The table lists 10 point defects in crystals that contain silicon together with their change in volume per atom and distance to the site's neighbours. All values were calculated with LDA in GPAW 26.7.0.

\begin{tabular}{lrrrr}
\hline
crystal & crystal structure & defect & change in volume (\%) & mean distance to neighbours (Å) \\
\hline
SiGe3 & P3m1 & 25\% Bi, −0.75\% biaxial strain in the (0001) plane & 4.829 & 2.752 \\
SiGeSn2 & Pmm2 & 6.25\% As, +0.5\% biaxial strain in the (001) plane & -0.646 & 2.593 \\
WSi2 & I4/mmm & 20\% Ti & 0.457 & 2.589 \\
W2MoSi6 & C222 & V-doped, cell of 36 atoms & -0.486 & 2.561 \\
NiSi2 & fluorite & Au-doped, cell of 24 atoms & 4.809 & 2.496 \\
Si4Ge5Sn & Cm & Ga-doped, cell of 30 atoms & 0.384 & 2.415 \\
NbNiSi & half-Heusler & 12.5\% Co & -0.228 & 2.394 \\
Si3Ge2C & I-4m2 & N-doped, cell of 30 atoms & 0.633 & 2.109 \\
Si5Ge3 & Cm & B-doped, cell of 32 atoms & -2.891 & 2.091 \\
SiC & zinc blende & 6.25\% V & 0.704 & 1.931 \\
\hline
\end{tabular}

Of all the crystals here, SiGe3 with 25% Bi has the largest change in volume per atom, with 4.829 %. The smallest change in volume per atom is found for B-doped Si5Ge3, with -2.891 %. We find no clear trend connecting change in volume per atom and distance to the site's neighbours for these crystals.